### Formation energy and minimum direct gap of crystals that contain lithium

This table gives calculated values of formation energy and minimum direct gap for 7 crystals that contain lithium. The calculations were done with rev-vdW-DF2 in Quantum ESPRESSO 7.5. The mean atomic mass is fixed by the formula alone, so it does not depend on the calculations.

| crystal | formation energy (eV/atom) | minimum direct gap (eV) | mean atomic mass (u) |
|---|---|---|---|
| Li2MgCdF6 (P4/mmm) | −2.69 | 4.913 | 26.46 |
| Li2MgHgF6 (P4/mmm) | −2.41 | 3.779 | 35.28 |
| LiCl (rock salt) | −2.01 | 6.369 | 21.20 |
| LiCl (zinc blende) | −2.00 | 5.890 | 21.20 |
| LiCl (I4/mmm) | −1.94 | 5.670 | 21.20 |
| LiCl (CsCl type) | −1.72 | 5.152 | 21.20 |
| LiAgCl2 (P4/mmm) | −1.23 | 3.542 | 46.43 |

If you compare the minimum direct gap with the formation energy, you will not find any clear pattern here. Of the crystals in the table, LiAgCl2 has the highest formation energy, at −1.23 eV/atom, and Li2MgCdF6 has the lowest, at −2.69 eV/atom.